# Crystals of space group P2_1 compared by density of states near the Fermi level and net spin moment per atom

Using CP2K and LDA, the density of states near the Fermi level and net spin moment per atom were calculated for 6 crystals of space group P2_1, as listed in the table below. Each crystal structure had first been relaxed with PBEsol, and these calculations build on that. Keep in mind that the mean atomic mass comes straight from the formula, not from the calculations.

```
crystal   mean atomic mass (u)  DOS within 0.2 eV of the Fermi level (states/eV per atom)  net moment per atom (μB)
MnFeGe2                   64.0                                                        0.7                     0.791
MnGaFeAs                  63.9                                                        0.7                     0.780
Fe2SiGe                   53.1                                                        0.8                     0.502
CrFeSiGe                  52.1                                                        0.8                     0.388
CrMoSi2                   51.0                                                        0.8                     0.254
FeMoSi2                   52.0                                                        0.8                     0.126
```

The largest net spin moment per atom belongs to MnFeGe2, and the smallest to FeMoSi2. The net spin moment per atom mostly rises along with the mean atomic mass. FeMoSi2 does not fit this tendency. Its mean atomic mass is higher than that of CrMoSi2 (52.0 u against 51.0 u), yet its net spin moment per atom is smaller (0.126 μB against 0.254 μB).